# Table of density, maximum zone-centre phonon frequency without LO shift and formation energy for crystals of space group R3m that contain arsenic

Below are 8 crystals of space group R3m that contain arsenic. Their density, maximum zone-centre phonon frequency without LO shift and formation energy were computed at the PBE level with VASP 6.6.1.

| crystal | density (g/cm³) | max. phonon at Γ, no LO shift (cm⁻¹) | formation energy (eV/atom) |
|---|---|---|---|
| Ga4InAs2P3 | 4.58 | 353.72 | -0.3204 |
| Al2In2Sb3As | 4.76 | 336.47 | -0.1692 |
| Ga5SbAs4 | 5.12 | 257.18 | -0.2881 |
| In2SbAs | 5.36 | 192.90 | -0.1591 |
| In5As4P | 5.18 | 296.10 | -0.2346 |
| Al2In3Sb3As2 | 4.88 | 318.61 | -0.1559 |
| Ga2SbAs | 5.19 | 238.73 | -0.2225 |
| Al2Ga3As5 | 4.47 | 365.82 | -0.4008 |

Next we compare the density with the maximum zone-centre phonon frequency without LO shift. Crystals with a higher density mostly have a lower maximum zone-centre phonon frequency without LO shift. An example against the trend is In5As4P compared with Ga5SbAs4. With 5.18 g/cm³ against 5.12 g/cm³, In5As4P has the higher density. Its maximum zone-centre phonon frequency without LO shift, however, is higher: 296.10 cm⁻¹ against 257.18 cm⁻¹. Of all the crystals, In2SbAs has the highest density, with 5.36 g/cm³. At the other end stands Al2Ga3As5, with 4.47 g/cm³.